# Band gaps of crystals that contain magnesium: calculated values

For 16 crystals that contain magnesium, the band gaps were computed with HSE06 in VASP, and the results appear in the table. The atomic positions and cells came from an earlier relaxation with r2SCAN. The average atomic mass came from the formula alone, not from the calculations.

| crystal | mean atomic mass (u) | band gap (eV) |
|---|---|---|
| MgSe (wurtzite) | 51.64 | 3.64 |
| MgGeSnS3 (P3m1) | 51.97 | 0.65 |
| MgTe (R3m) | 75.95 | 3.28 |
| Li2MgGeSe4 (I-42m) | 53.34 | 2.75 |
| Mg2Zn2SeS3 (Pmm2) | 44.32 | 3.33 |
| MgCdSnO3 (Pmm2) | 50.57 | 1.28 |
| MgTiSe3 (Cm) | 61.82 | 0.48 |
| Mg3SeS2 (Cmcm) | 36.00 | 4.04 |
| MgGeO3 (Cmcm) | 28.99 | 4.74 |
| MgSnBi2 (R3m) | 140.24 | 0.00 |
| Mg2GeSnO6 (C2/m) | 33.59 | 4.19 |
| Mg2Zn5CdO8 (Pm) | 38.49 | 2.39 |
| Mg3BeTe4 (P-43m) | 74.04 | 3.23 |
| MgPbAs2 (P3m1) | 95.34 | 0.00 |
| MgSiSb2 (P3m1) | 73.98 | 0.00 |
| MgH2 (Pbcn) | 8.77 | 4.73 |

Where the band gap was larger, the mean atomic mass was usually lower. The tendency did not hold for MgTe and MgGeSnS3. Although MgTe had the larger band gap, 3.28 eV against 0.65 eV, its mean atomic mass was higher (75.95 u against 51.97 u).